The table lists the density of states near the Fermi level and net spin moment per atom of 9 crystals that contain platinum, calculated with SCAN in VASP.

| crystal | DOS within 0.2 eV of the Fermi level (states/eV per atom) | net moment per atom (μB) |
|---|---|---|
| Fe2CoNi4Pt (Pmmm) | 0.385 | 1.4 |
| FePt (P4/mmm) | 0.578 | 1.7 |
| FeCo2Pt (C2/m) | 0.655 | 1.8 |
| CoPt (CsCl type) | 0.668 | 1.2 |
| FePt3 (Cu3Au type) | 0.807 | 1.2 |
| VPt3 (Cu3Au type) | 0.812 | 0.4 |
| CoPt (R-3m) | 0.818 | 1.1 |
| NiPt (P4/mmm) | 0.872 | 0.6 |
| CoNi6Pt (R-3m) | 0.948 | 0.8 |

The density of states near the Fermi level and the net spin moment per atom tend to move in opposite directions across the table. FeCo2Pt and Fe2CoNi4Pt run against this trend. The net spin moment per atom of FeCo2Pt is larger (1.8 μB versus 1.4 μB), while its density of states near the Fermi level is higher (0.655 states/eV per atom versus 0.385 states/eV per atom). Another exception is CoNi6Pt, whose net spin moment per atom of 0.8 μB is larger than the 0.4 μB of VPt3, while its density of states near the Fermi level of 0.948 states/eV per atom is nonetheless higher than that of VPt3, which is 0.812 states/eV per atom.